**Computed maximum shift of a host atom and outward shift of the neighbours for a set of point defects in crystals that contain cobalt**

This table gives maximum shift of a host atom and outward shift of the neighbours for 11 point defects in crystals that contain cobalt. The values are not measured. They were calculated with MEAM, using LAMMPS.

```
crystal	crystal structure	defect	max. shift of a host atom (Å)	mean outward shift of neighbours (Å)
CoPd3	Cu3Au type	Co-on-Pd antisite, cell of 32 atoms	0.030	0.0
Fe3Co2	I4/mmm	Fe-on-Co antisite, cell of 25 atoms	0.014	0.0
Co	fcc	Co vacancy, cell of 26 atoms	0.013	0.0
MnCo4Ni3	P-4m2	Ni-on-Mn antisite, cell of 32 atoms	0.015	0.0
Al9Co7	Pm-3m	Al-on-Co antisite (site 2 of 3), cell of 32 atoms	0.081	0.1
CoCu5	R-3m	Co vacancy, cell of 23 atoms	0.105	-0.1
MnCoNi6	P4/mmm	Ni vacancy (next to 4 Mn and 8 Ni), cell of 31 atoms	0.061	0.0
FeCo	P2_1/m	Fe-on-Co antisite, cell of 32 atoms	0.073	0.0
Co5Ni4	I4/mmm	Co vacancy (next to 6 Co and 6 Ni), cell of 26 atoms	0.026	0.0
MnFeCoNi5	P4/mmm	Co vacancy, cell of 31 atoms	0.127	0.0
Co2Cu	I4/mmm	Cu vacancy, cell of 26 atoms	0.022	0.0
```

The Co vacancy in MnFeCoNi5 has the largest maximum shift of a host atom, 0.127 Å. The Co vacancy in Co has the smallest, 0.013 Å. In this table, the maximum shift of a host atom and the outward shift of the neighbours show no clear relation.